### Iron-doped crystals: distance to the site's neighbours and change in volume per atom

For 10 iron-doped crystals, the distance to the site's neighbours and change in volume per atom given here were computed with PET-OMat-S, using UPET.

```
crystal,crystal structure,defect,mean distance to neighbours (Å),change in volume (%)
MgAuPd6,P4/mmm,"Fe-doped, cell of 32 atoms",2.7919,-0.305
TiAs,NiAs type,"Fe-doped, −0.8% biaxial strain in the (0001) plane, cell of 36 atoms",2.5463,-0.899
Ti4Co7Ge6,Im-3m,"Fe-doped, cell of 34 atoms",2.3897,-0.006
MgZn3Cd2O6,P3m1,"Fe-doped, cell of 36 atoms",2.0595,0.366
MgZnO2,P-4m2,"Fe-doped, cell of 32 atoms",2.0575,0.643
Zn5CdO6,P3m1,"Fe-doped, cell of 48 atoms",2.0424,0.271
ZnO,zinc blende,"Fe-doped, cell of 32 atoms",2.0396,0.458
HfO2,P4_2/nmc,"Fe-doped, cell of 48 atoms",1.9272,0.714
AlCuO2,P6_3/mmc,"Fe-doped, cell of 32 atoms",1.8964,0.549
HfSiO4,I4_1/amd,"Fe-doped, cell of 48 atoms",1.8346,1.758
```

At 2.7919 Å, the distance to the site's neighbours of Fe-doped MgAuPd6 is the largest listed, whereas that of Fe-doped HfSiO4, at 1.8346 Å, is the smallest. Crystals with a larger change in volume per atom tend to have a smaller distance to the site's neighbours, though the trend is not strict. Among the crystals that break the pattern are Fe-doped MgZnO2 and Fe-doped ZnO, where a larger change in volume per atom for Fe-doped MgZnO2 (0.643 % against 0.458 %) goes with a larger distance to the site's neighbours (2.0575 Å against 2.0396 Å).